Outward shift of the neighbours, defect formation energy and maximum shift of a host atom of selenium vacancies

This table holds outward shift of the neighbours, defect formation energy and maximum shift of a host atom for 13 selenium vacancies. The values come from SevenNet-l3i5+D3(BJ) calculations in SevenNet.

| crystal | crystal structure | defect | mean outward shift of neighbours (Å) | defect formation energy (eV) | max. shift of a host atom (Å) |
|---|---|---|---|---|---|
| MoSeS | P3m1 | Se vacancy (site 3 of 4), cell of 35 atoms | 0.050 | 2.267 | 0.085 |
| W3MoSe5S3 | P3m1 | Se vacancy (site 5 of 5), cell of 35 atoms | 0.001 | 2.468 | 0.059 |
| Se | P3_121 | Se vacancy, cell of 26 atoms | -0.587 | 0.869 | 0.619 |
| Al4Se3S | P3m1 | Se vacancy (site 3 of 3), cell of 31 atoms | -0.081 | 3.050 | 0.094 |
| ZrHf3Se3S5 | Cm | Se vacancy (site 1 of 3), cell of 23 atoms | 0.118 | 3.257 | 0.137 |
| Ga4TeSe2S | P3m1 | Se vacancy (site 1 of 2), cell of 31 atoms | 0.149 | 2.522 | 0.153 |
| TeSe | P3_221 | Se vacancy, cell of 23 atoms | -1.161 | 0.285 | 2.049 |
| GaIn3Se4 | P3m1 | Se vacancy (site 2 of 4), cell of 31 atoms | -0.114 | 2.014 | 0.125 |
| GeAsSe | – | Se vacancy, sheet, cell of 23 atoms | -0.289 | 0.933 | 0.363 |
| InSe | R3m | Se vacancy (site 2 of 2), cell of 27 atoms | -0.241 | 2.013 | 0.279 |
| Ga3InSe4 | P3m1 | Se vacancy (site 2 of 4), cell of 31 atoms | 0.306 | 2.483 | 0.311 |
| MoSe2 | P6_3/mmc | Se vacancy, cell of 23 atoms | 0.070 | 1.660 | 0.082 |
| BiSe | P-3m1 | Se vacancy (site 3 of 3), cell of 35 atoms | -0.015 | 1.077 | 0.161 |

The outward shift of the neighbours is largest for the Se vacancy in Ga3InSe4 (0.306 Å) and smallest for the Se vacancy in TeSe (-1.161 Å). Outward shift of the neighbours and defect formation energy mostly rise together here. Compare the Se vacancy in MoSe2 and the Se vacancy in Al4Se3S: the outward shift of the neighbours is 0.070 Å against -0.081 Å, the defect formation energy 1.660 eV against 3.050 eV, so the Se vacancy in MoSe2 combines a larger outward shift of the neighbours with a defect formation energy that is lower.

Only neutral defects are considered, and atoms are exchanged with the pure elements in computing their energies.